# Calculated Young's modulus, transverse speed of sound and maximum atomic spin moment of crystals that contain platinum

The table lists 8 crystals that contain platinum together with their Young's modulus, transverse speed of sound and maximum atomic spin moment. All values were calculated with PBEsol in the unnamed code.

```json
[
  {"crystal": "MnPtSb", "structure": "half-Heusler", "Young's modulus (GPa)": 87.77, "transverse speed of sound (km/s)": 1.7, "max. spin moment of an atom (μB)": 3.779},
  {"crystal": "Fe2CoPt5", "structure": "I4/mmm", "Young's modulus (GPa)": 291.10, "transverse speed of sound (km/s)": 2.5, "max. spin moment of an atom (μB)": 3.122},
  {"crystal": "Cr2Pd3Pt3", "structure": "Fmmm", "Young's modulus (GPa)": 269.43, "transverse speed of sound (km/s)": 2.6, "max. spin moment of an atom (μB)": 2.690},
  {"crystal": "CoNiPt4", "structure": "P4/nmm", "Young's modulus (GPa)": 279.57, "transverse speed of sound (km/s)": 2.4, "max. spin moment of an atom (μB)": 2.010},
  {"crystal": "CoPt", "structure": "P4/mmm", "Young's modulus (GPa)": 324.61, "transverse speed of sound (km/s)": 2.8, "max. spin moment of an atom (μB)": 1.873},
  {"crystal": "VPtSi", "structure": "half-Heusler", "Young's modulus (GPa)": 124.87, "transverse speed of sound (km/s)": 2.1, "max. spin moment of an atom (μB)": 1.375},
  {"crystal": "Ti2Co3Pt3", "structure": "R-3m", "Young's modulus (GPa)": 326.69, "transverse speed of sound (km/s)": 3.1, "max. spin moment of an atom (μB)": 1.078},
  {"crystal": "Ti2Co3Pt2Ir", "structure": "C2/m", "Young's modulus (GPa)": 326.61, "transverse speed of sound (km/s)": 3.2, "max. spin moment of an atom (μB)": 0.946}
]
```

The highest Young's modulus in the table belongs to Ti2Co3Pt3, at 326.69 GPa. The lowest belongs to MnPtSb, at 87.77 GPa. The Young's modulus and the transverse speed of sound go roughly hand in hand here. A higher Young's modulus generally comes with a higher transverse speed of sound. An exception to the trend: Fe2CoPt5 has a higher Young's modulus than Cr2Pd3Pt3 (291.10 GPa against 269.43 GPa), but a lower transverse speed of sound (2.5 km/s against 2.6 km/s). Of the crystals in the table, 5 contain cobalt. Their average Young's modulus is 309.72 GPa. For the remaining crystals the average is 160.69 GPa.